The table lists the Debye temperature, c-axis product of resistivity and mean free path and elastic constant C13 of 13 crystals of four elements, all calculated with PBEsol in the unnamed plane-wave code.

| crystal | elastic Debye temperature (K) | c-axis product of resistivity and mean free path (×10⁻¹⁶ Ω m²) | C13 (GPa) |
|---|---|---|---|
| HfTaNbN3 (I4mm) | 485.29 | 12.630 | 123 |
| TiNb2CN2 (I4/mmm) | 722.95 | 26.369 | 124 |
| Al3NiAgIr (P4mm) | 387.19 | 12.700 | 135 |
| HfTi2CN2 (I4mm) | 728.29 | 18.167 | 114 |
| TiTaVC3 (I4mm) | 762.35 | 8.020 | 125 |
| InNiAuSn (P3m1) | 230.17 | 15.091 | 83 |
| TiTaVN3 (P-6) | 665.16 | 14.330 | 131 |
| TiTaAlRu (P4mm) | 350.37 | 20.616 | 133 |
| TiCuAgRu (P4mm) | 357.46 | 19.457 | 121 |
| Zr2Ta2CN (P3m1) | 336.88 | 21.395 | 111 |
| ZrVWC2 (R3m) | 551.00 | 15.086 | 163 |
| Ta2NbCN2 (P3m1) | 617.63 | 87.579 | 137 |
| TiAlCoCu (P4mm) | 474.26 | 15.698 | 137 |

Ta2NbCN2 has the largest c-axis product of resistivity and mean free path in the table, 87.579 ×10⁻¹⁶ Ω m², and TiTaVC3 the smallest, 8.020 ×10⁻¹⁶ Ω m². Knowing the c-axis product of resistivity and mean free path of a crystal here tells little about its Debye temperature.